Table of formation energy and minimum direct gap for crystals of space group I4mm

The following values of formation energy and minimum direct gap were obtained from PBE calculations in VASP for 13 crystals of space group I4mm.

| crystal | formation energy (eV/atom) | minimum direct gap (eV) |
|---|---|---|
| CaLaScO4 | −3.2572 | 3.49 |
| Sr2CaZr2O7 | −3.1735 | 3.41 |
| SrLaScO4 | −3.2671 | 3.36 |
| BaLaScO4 | −3.2140 | 3.14 |
| HfTiPb2O6 | −2.4430 | 2.77 |
| ZrHfPb2O6 | −2.5375 | 2.67 |
| LaMgAlO4 | −2.4659 | 2.47 |
| BaCaTi2O6 | −3.0953 | 2.08 |
| Li6PbO5 | −1.6519 | 1.61 |
| YBiTeO2 | −1.9327 | 1.37 |
| Rb6PbO5 | −1.0627 | 1.30 |
| SnPb2TeS2 | −0.4095 | 0.96 |
| BePb4Se4S | −0.4144 | 0.71 |

Among these crystals, the minimum direct gap of CaLaScO4 is the largest, at 3.49 eV. That of BePb4Se4S is the smallest, at 0.71 eV. On the whole, a higher formation energy goes together with a smaller minimum direct gap in this table. The tendency does not hold for every pair. For HfTiPb2O6, the formation energy is higher than for BaCaTi2O6 (−2.4430 eV/atom and −3.0953 eV/atom), but the minimum direct gap is larger (2.77 eV and 2.08 eV). For CaLaScO4 3.49 eV, SrLaScO4 3.36 eV, BaLaScO4 3.14 eV, where one element is replaced by the next one down its group, the minimum direct gap decreases at each step. Separating the 3 crystals that contain scandium from the rest gives a mean minimum direct gap of 3.33 eV for the former and 1.94 eV for the latter.

Calculations of this kind do not show whether all of these crystals can be made, and some of them exist only on paper.